Listed are 9 films that contain cobalt with their surface energy and mean nearest-neighbour distance, as calculated by SevenNet-0 in SevenNet.

```
crystal        crystal structure    film  surface energy (J/m²)  mean nearest-neighbour distance (Å)
CoNiAs2(010)                Pnnm  12.5 Å                    0.7                                 2.33
LaCoSi(100)               P4/nmm   4.1 Å                    1.1                                 2.38
Co3Ge2(11-20)              P-6m2   5.9 Å                    1.2                                 2.35
Co3Pt(111)            Cu3Au type   6.2 Å                    1.7                                 2.52
Co2Rh(10-10)               P-3m1   6.7 Å                    2.0                                 2.42
CoPt(11-20)                 R-3m   6.7 Å                    2.1                                 2.52
AlCo(110)              CsCl type   4.0 Å                    2.2                                 2.41
CoNiPtRu(110)               P4mm   5.6 Å                    2.3                                 2.55
CoRu(11-20)                 R-3m   6.5 Å                    2.9                                 2.43
```

Of the crystals listed, CoNiPtRu(110) has the largest mean nearest-neighbour distance, at 2.55 Å, and CoNiAs2(010) the smallest, at 2.33 Å. Crystals with a larger mean nearest-neighbour distance tend to have a higher surface energy as well, though not without exceptions. An exception is seen for Co3Pt(111) and AlCo(110): Co3Pt(111) has the larger mean nearest-neighbour distance of the two (2.52 Å against 2.41 Å), yet its surface energy is lower (1.7 J/m² against 2.2 J/m²).